The table below lists the transverse speed of sound and estimated Vickers hardness of 11 crystals of four elements, all calculated with PET-OMat-S+D3(BJ) in UPET.

\begin{tabular}{lrrr}
\hline
crystal & structure & transverse speed of sound (km/s) & estimated Vickers hardness (GPa) \\
\hline
Si3Ge2SnN8 & Pm & 4.1 & 11.7 \\
Al2GaP2N & I-4m2 & 4.2 & 9.3 \\
InBSbP & R3m & 2.8 & 6.4 \\
Ga4SbAsP2 & Pm & 2.8 & 5.8 \\
Ga3SbAsP & Cm & 2.7 & 5.6 \\
Ga4InAs4P & I-4 & 2.7 & 5.6 \\
Al4Sb2AsP & I-42m & 3.0 & 5.2 \\
AlGaInAs3 & P1 & 2.6 & 4.9 \\
AlGaInAs3 & Pm & 2.6 & 4.9 \\
AlGa2Sb2As & Imm2 & 2.5 & 4.8 \\
Al2InSbAs2 & I-4m2 & 2.6 & 4.5 \\
\hline
\end{tabular}

A higher estimated Vickers hardness mostly comes with a higher transverse speed of sound. Not every crystal fits. InBSbP has an estimated Vickers hardness of 6.4 GPa and Al4Sb2AsP one of 5.2 GPa, so the estimated Vickers hardness of InBSbP is higher. Yet the transverse speed of sound of InBSbP is lower: 2.8 km/s against 3.0 km/s. On average, the estimated Vickers hardness is 5.2 GPa for the 8 crystals that contain arsenic and 9.1 GPa for the others. Of all the crystals here, Si3Ge2SnN8 has the highest estimated Vickers hardness (11.7 GPa) and Al2InSbAs2 the lowest (4.5 GPa).